We calculated the effective electron mass and band gap of 14 crystals that contain sulfur with rVV10, using the unnamed code, and the results are collected in the table.

| crystal | structure | electron mass (mₑ) | band gap (eV) |
|---|---|---|---|
| C4S3Cl4 | P-1 | 1.8 | 1.5 |
| GeS2 | Ibam | 0.6 | 1.4 |
| Cu2SO4 | Fddd | 0.8 | 1.2 |
| Ge2SeS | P1 | 0.3 | 1.1 |
| WMo3S8 | P-6m2 | 0.7 | 0.8 |
| PtSnS4 | P2/m | 0.5 | 0.7 |
| Ge6Sn2TeSe6S | Cm | 0.3 | 0.7 |
| Ge4SnTe4S | R3m | 0.2 | 0.6 |
| InSbS | C2/m | 0.1 | 0.5 |
| Pt3SnS8 | P-3m1 | 0.4 | 0.5 |
| HgPbS2 | P3m1 | 0.2 | 0.5 |
| Ga4Te3S | Cm | 0.3 | 0.4 |
| AlGa2In3Se3S3 | Cm | 0.1 | 0.4 |
| InS | R-3m | 0.1 | 0.3 |

On the whole, crystals with a larger effective electron mass also have a larger band gap, though the pattern is not without exceptions. PtSnS4 does not fit this tendency: its effective electron mass is larger than that of Ge2SeS (0.5 mₑ against 0.3 mₑ), yet its band gap is smaller (0.7 eV against 1.1 eV). The 3 crystals that contain indium have a mean band gap of 0.4 eV, the others one of 0.9 eV. The band gap spans from 0.3 eV for InS up to 1.5 eV for C4S3Cl4.